### Volume per atom and density for a set of crystals that contain germanium

Listed below are the volume per atom and density of 8 crystals that contain germanium. None of the values is taken from experiment: each was calculated with SevenNet-0, with SevenNet used for the runs.

| crystal | structure | volume per atom (Å³) | density (g/cm³) |
|---|---|---|---|
| WGeO5 | Pmc2_1 | 14.924 | 5.35 |
| HfTiCu2Ge2 | I4mm | 15.737 | 8.77 |
| Si5Ge | Pmma | 20.870 | 2.83 |
| YCo2Ge2 | I4/mmm | 15.945 | 7.33 |
| PdPtSiGe | Pmc2_1 | 16.033 | 10.41 |
| Ir4Si3Ge | Pmc2_1 | 14.931 | 12.87 |
| Cu3Ge | Cu3Au type | 12.712 | 8.60 |
| Pd6Si2Ge | P-62m | 14.953 | 9.47 |

If the crystals are sorted by volume per atom, the values of density show no recognisable trend. The density follows from two quantities: the mean atomic mass, in u, and the volume per atom, in Å³. Their quotient, multiplied by 1.6605, gives the density in g/cm³. If WGeO5 is compared with Ir4Si3Ge, the values of volume per atom, 14.924 Å³ and 14.931 Å³, are seen to be close, while those of density, 5.35 g/cm³ and 12.87 g/cm³, are not.